Here are the density, formation energy, maximum atomic spin moment and volume per atom I calculated for 10 crystals that contain nickel, using r2SCAN as implemented in the unnamed code.

| crystal | density (g/cm³) | formation energy (eV/atom) | max. spin moment of an atom (μB) | volume per atom (Å³) |
|---|---|---|---|---|
| Ni2AgIr3 (P3m1) | 16.1 | 0.1818 | 1.0 | 13.7 |
| NiAu2Pt (P-6m2) | 17.4 | 0.1328 | 0.8 | 15.4 |
| Co2Ni5Pt (I4/mmm) | 11.1 | −0.0271 | 2.0 | 11.4 |
| CoNiPt4 (P4/mmm) | 17.8 | −0.1405 | 2.2 | 13.9 |
| Al4CoNi3 (P4/mmm) | 6.1 | −0.6504 | 1.1 | 11.7 |
| MnAlNiRh (Pmmm) | 7.8 | −0.6616 | 3.9 | 12.9 |
| NiO (R-3m) | 6.9 | −1.1682 | 1.6 | 9.0 |
| Al2NiCu3O6 (C2/m) | 5.5 | −1.8429 | 1.4 | 10.1 |
| Mg4ZnNi3O8 (P-6m2) | 4.4 | −2.0004 | 1.7 | 11.0 |
| MnNiF6 (R-3) | 4.1 | −2.5342 | 2.7 | 11.4 |

Of all the crystals in the table, Ni2AgIr3 has the highest formation energy, at 0.1818 eV/atom, while MnNiF6 has the lowest, at −2.5342 eV/atom. The formation energy and the density broadly go together here, so that a higher formation energy usually comes with a higher density. An example that does not follow the pattern is Ni2AgIr3, whose formation energy of 0.1818 eV/atom exceeds the −0.1405 eV/atom of CoNiPt4, while the density of Ni2AgIr3 (16.1 g/cm³) is lower than that of CoNiPt4 (17.8 g/cm³). The 3 crystals that contain platinum have a mean formation energy of −0.0116 eV/atom, while the others average −1.2394 eV/atom.